# Computed Poisson's ratio, bulk modulus and longitudinal speed of sound of selected crystals that contain oxygen

The following table gives calculated Poisson's ratio, bulk modulus and longitudinal speed of sound for 7 crystals that contain oxygen. The calculations used PW91 and were carried out with GPAW 26.7.0.

<table>
<tr><th>crystal</th><th>structure</th><th>Poisson's ratio</th><th>bulk modulus (GPa)</th><th>longitudinal speed of sound (km/s)</th></tr>
<tr><td>BaCaSn2O6</td><td>Fm-3m</td><td>0.24</td><td>144.65</td><td>6.57</td></tr>
<tr><td>CaSnO3</td><td>cubic perovskite</td><td>0.26</td><td>151.73</td><td>7.16</td></tr>
<tr><td>MgZnO2</td><td>P4/mmm</td><td>0.27</td><td>161.90</td><td>7.42</td></tr>
<tr><td>ZnO</td><td>zinc blende</td><td>0.36</td><td>132.37</td><td>5.82</td></tr>
<tr><td>CdO</td><td>zinc blende</td><td>0.41</td><td>95.53</td><td>4.34</td></tr>
<tr><td>HgO</td><td>wurtzite</td><td>0.45</td><td>74.74</td><td>2.96</td></tr>
<tr><td>HgO</td><td>zinc blende</td><td>0.47</td><td>82.21</td><td>3.05</td></tr>
</table>

Values of the bulk modulus lie between 74.74 GPa, for HgO (wurtzite), and 161.90 GPa, for MgZnO2. Without exception, ranking the crystals by the longitudinal speed of sound reproduces their ranking by the bulk modulus.